Calculated band gaps of crystals that contain oxygen

The calculations cover 13 crystals that contain oxygen. They were run with LDA in FLEUR MaX-R8.1. The table collects the resulting band gaps. Before these calculations, all structures had been relaxed with PBE. Note the difference in origin: the mean atomic mass is set by the formula, while the other values are calculated.

| crystal | structure | band gap (eV) | mean atomic mass (u) |
|---|---|---|---|
| MgO | Pm-3n | 2.746 | 20.15 |
| Ag2O | Pn-3m | 0.000 | 77.25 |
| SrCaTi2O6 | P4/mmm | 1.750 | 31.94 |
| ZnAl2O4 | spinel | 3.772 | 26.19 |
| GeSnO3 | Amm2 | 0.876 | 47.87 |
| La2AlCoO6 | P4/mmm | 0.000 | 45.97 |
| SrSbO3 | cubic perovskite | 0.000 | 51.48 |
| ZnCdO2 | P4/mmm | 0.000 | 52.45 |
| BaSrTi2O6 | Fm-3m | 1.698 | 41.67 |
| CuBiO2 | R-3m | 0.000 | 76.13 |
| LaAlO3 | R-3c | 3.941 | 42.78 |
| HfTiO4 | I-4m2 | 2.148 | 48.39 |
| AgAuO | half-Heusler | 0.000 | 106.95 |

The band gap and the mean atomic mass tend to move in opposite directions. A larger band gap mostly comes with a lower mean atomic mass. LaAlO3 and MgO do not fit the tendency. LaAlO3 has a larger band gap (3.941 eV, against 2.746 eV for MgO). Its mean atomic mass is higher all the same (42.78 u, against 20.15 u). The 3 crystals that contain aluminium have a mean band gap of 2.571 eV. The others have a mean of 0.922 eV.

Measured band gaps are usually larger than those from LDA.